Calculated with PBEsol in VASP, the volume per atom and density of states near the Fermi level of 12 crystals that contain indium are set out below.

\begin{tabular}{lrr}
\hline
crystal & volume per atom (Å³) & DOS within 0.2 eV of the Fermi level (states/eV per atom) \\
\hline
InBi (wurtzite) & 37.92 & 0.1 \\
In5Sb4P (R3m) & 32.71 & 0.0 \\
LaIn (CsCl type) & 29.54 & 0.6 \\
Ga2InSb2As (P3m1) & 28.57 & 0.1 \\
GaIn3Bi4 (Pmm2) & 28.32 & 0.3 \\
InSn3 (Cu3Au type) & 26.30 & 0.5 \\
AlGa2InSbAs3 (Pmm2) & 25.41 & 0.0 \\
GdIn5Rh (P4/mmm) & 22.39 & 0.4 \\
Sc3In (Cu3Au type) & 22.21 & 1.8 \\
Mg3InAg4 (R-3m) & 17.98 & 0.2 \\
InAgO (P4/mmm) & 16.96 & 0.2 \\
InPt5As (P4/mmm) & 16.18 & 0.2 \\
\hline
\end{tabular}

Taking the 3 crystals that contain antimony separately gives a mean density of states near the Fermi level of 0.0 states/eV per atom, while the remaining crystals average 0.5 states/eV per atom. There is no evident connection here between density of states near the Fermi level and volume per atom.